Results for crystals that contain niobium: density, elastic constant C44, elastic constant C12 and elastic constant C33

This table holds calculated density, elastic constant C44, elastic constant C12 and elastic constant C33 for 12 crystals that contain niobium. The calculations were done in UPET at the PET-OMat-S level.

\begin{tabular}{lrrrrr}
\hline
crystal & structure & density (g/cm³) & C44 (GPa) & C12 (GPa) & C33 (GPa) \\
\hline
Ti2TaNbCo8 & P3m1 & 9.37 & 65 & 126 & 324.86 \\
TiNbAl3Co3 & P-4m2 & 6.04 & 79 & 143 & 201.42 \\
ZrHfNbN3 & P3m1 & 9.64 & 173 & 157 & 363.57 \\
Ta2NbMo2C5 & I4/mmm & 10.72 & 129 & 241 & 589.50 \\
Nb3AlRu2 & P4/mmm & 8.51 & 83 & 90 & 213.26 \\
ZrNb4N5 & R-3m & 7.86 & 152 & 188 & 311.84 \\
Ta2NbP3 & P-62c & 8.40 & 71 & 154 & 275.98 \\
TaNbGaCo3 & P-6m2 & 10.84 & 62 & 111 & 340.20 \\
Ta2NbC3 & P-6 & 11.02 & 122 & 194 & 585.08 \\
Hf3Nb3CN5 & P3m1 & 10.81 & 169 & 161 & 387.20 \\
Cs4NbBiCl12 & R-3m & 3.12 & 2 & 4 & 7.26 \\
TiTa2Nb2N5 & R3m & 10.34 & 154 & 165 & 336.04 \\
\hline
\end{tabular}

The density ranges from 3.12 g/cm³ for Cs4NbBiCl12 to 11.02 g/cm³ for Ta2NbC3. Crystals with a higher elastic constant C33 mostly have a higher density as well.

One exception is Ta2NbMo2C5. Its elastic constant C33 is higher than that of TaNbGaCo3 (589.50 GPa against 340.20 GPa), and still its density, at 10.72 g/cm³, is lower than that of TaNbGaCo3, at 10.84 g/cm³. The 3 crystals that contain carbon have a mean density of 10.85 g/cm³. For the others, the mean is 8.24 g/cm³. A word of caution: some of the crystals listed here exist only on paper, and calculations of this kind do not show whether all of them can be made.